### The outward shift of the neighbours, maximum shift of a host atom and maximum atomic spin moment of nitrogen vacancies

Below you will find 7 nitrogen vacancies. Their outward shift of the neighbours, maximum shift of a host atom and maximum atomic spin moment were calculated with PBEsol, and VASP 6.6.1 was the program used.

```
crystal   crystal structure                                                                defect  mean outward shift of neighbours (Å)  max. shift of a host atom (Å)  max. spin moment of an atom (μB)
LiNO3                  R-3c                                           N vacancy, cell of 39 atoms                                  −0.4                          1.185                             0.340
SrSiN2               P2_1/c                             N vacancy (3-fold site), cell of 31 atoms                                  −0.2                          0.311                             0.049
Si5GeN8                  Cc                             N vacancy (site 4 of 8), cell of 27 atoms                                  −0.1                          0.221                             0.161
Al5In3N8               P3m1                             N vacancy (site 2 of 8), cell of 47 atoms                                  −0.1                          0.173                             0.150
ScAl5N6                  Cm                             N vacancy (site 1 of 6), cell of 35 atoms                                   0.0                          0.153                             0.223
BN                   Cmc2_1  N vacancy, −3% biaxial strain in the (10-10) plane, cell of 31 atoms                                   0.0                          0.123                             0.206
GaAlN2                P-4m2                                           N vacancy, cell of 31 atoms                                   0.0                          0.101                             0.131
```

One trend stands out: when the outward shift of the neighbours is larger, the maximum shift of a host atom is in most cases smaller.